Results: volume per atom and density for crystals that contain titanium

Below are the volume per atom and density for 9 crystals that contain titanium. All values are my own calculations, done with rSCAN in VASP.

| crystal | structure | volume per atom (Å³) | density (g/cm³) |
|---|---|---|---|
| TiGaN2 | P4/mmm | 9.64 | 6.27 |
| BaTi2PbO6 | P4/mmm | 12.41 | 7.18 |
| Ti3Nb3Al2C4 | P-3m1 | 13.13 | 5.52 |
| Zr2Hf2TiN5 | R-3m | 11.32 | 9.64 |
| TiO2 | Pnma | 16.68 | 2.65 |
| Zr2Ti4NbN7 | R-3m | 10.42 | 6.43 |
| Ti3Ta2Nb2N7 | R3m | 10.16 | 9.21 |
| TiWN2 | Pmm2 | 9.84 | 10.95 |
| ZrTi2TaSi8 | Pmm2 | 14.95 | 5.48 |

The volume per atom ranges from 9.64 Å³ for TiGaN2 to 16.68 Å³ for TiO2. As a rule in this table, a larger volume per atom goes together with a lower density. Zr2Hf2TiN5 and TiGaN2 go against this. Zr2Hf2TiN5 has the larger volume per atom of the two, 11.32 Å³ compared with 9.64 Å³, but its density, 9.64 g/cm³, is higher than the 6.27 g/cm³ of TiGaN2. The heavier atoms of Zr2Hf2TiN5, 65.7 u on average against 36.4 u for TiGaN2, make it the denser crystal, even with its larger volume per atom. Density is mean atomic mass over volume per atom, so nothing else is needed to explain this. Taking only the 5 crystals that contain nitrogen, I get a mean volume per atom of 10.28 Å³, against 14.29 Å³ for all other entries.